**Table of defect formation energy, maximum gap near the Fermi level and maximum shift of a host atom for indium interstitials**

Below are 9 indium interstitials with their defect formation energy, maximum gap near the Fermi level and maximum shift of a host atom. All values were calculated with PBEsol using the unnamed plane-wave code.

| crystal | crystal structure | defect | defect formation energy (eV) | max. gap near the Fermi level (eV) | max. shift of a host atom (Å) |
|---|---|---|---|---|---|
| AlGa6InN8 | Pm | In interstitial, cell of 33 atoms | 9.094 | 0.794 | 1.38 |
| YSc2InO6 | R3 | In interstitial, cell of 41 atoms | 6.158 | 1.468 | 1.30 |
| ScGaIn2O6 | R3 | In interstitial, cell of 41 atoms | 5.952 | 1.524 | 0.67 |
| ScInSi2O7 | C2 | In interstitial, cell of 34 atoms | 4.306 | 1.485 | 0.72 |
| RbInS2 | I4/mcm | In interstitial, cell of 33 atoms | 3.528 | 1.148 | 1.41 |
| ScIn2Cu3O6 | C2/m | In interstitial, cell of 37 atoms | 2.511 | 0.879 | 0.73 |
| InAgS2 | Fdd2 | In interstitial, −1% biaxial strain in the (110) plane, cell of 33 atoms | 2.226 | 0.507 | 1.98 |
| In4PN3 | P-43m | In interstitial, cell of 33 atoms | 2.200 | 0.624 | 2.15 |
| InCuO2 | R-3m | In interstitial, cell of 29 atoms | 2.073 | 0.362 | 0.67 |

In most cases, the crystals with a higher defect formation energy also show a larger maximum gap near the Fermi level. Compare the In interstitial in AlGa6InN8 with the In interstitial in ScInSi2O7. Although the defect formation energy of the In interstitial in AlGa6InN8 is higher (9.094 eV against 4.306 eV), its maximum gap near the Fermi level is smaller, at 0.794 eV against 1.485 eV. At 1.524 eV, the maximum gap near the Fermi level of the In interstitial in ScGaIn2O6 is the largest maximum gap near the Fermi level here. The smallest maximum gap near the Fermi level is that of the In interstitial in InCuO2, at 0.362 eV. Each defect is neutral, and its energy assumes atoms are exchanged with the pure elements.